### Calculated longitudinal speed of sound, Debye temperature and mean nearest-neighbour distance for elemental crystals

The longitudinal speed of sound, Debye temperature and mean nearest-neighbour distance given below were computed for 9 elemental crystals at the WC level, with SIESTA used for all runs.

```
crystal  structure  longitudinal speed of sound (km/s)  elastic Debye temperature (K)  mean nearest-neighbour distance (Å)
C          diamond                               17.95                         2201.5                               1.5508
Si         diamond                                8.63                          616.8                               2.3660
Si        P6_3/mmc                                8.62                          613.8                               2.3610
Ni             fcc                                5.95                          477.0                               2.4563
Mo             bcc                                6.62                          468.5                               2.7208
Pd        P6_3/mmc                                4.72                          262.9                               2.7411
Ag        P6_3/mmc                                3.84                          224.7                               2.8742
Sn          I4/mmm                                3.15                          155.0                               3.3017
Au             fcc                                3.26                          151.5                               2.9090
```

Debye temperature and mean nearest-neighbour distance run roughly against each other: the crystals with a higher Debye temperature mostly have a smaller mean nearest-neighbour distance. An exception is found for Si (diamond) and Si (P6_3/mmc): Si (diamond) has the higher Debye temperature of the two (616.8 K against 613.8 K), yet its mean nearest-neighbour distance is larger (2.3660 Å against 2.3610 Å). The highest Debye temperature in the table is found for C (2201.5 K), and the lowest Debye temperature for Au (151.5 K).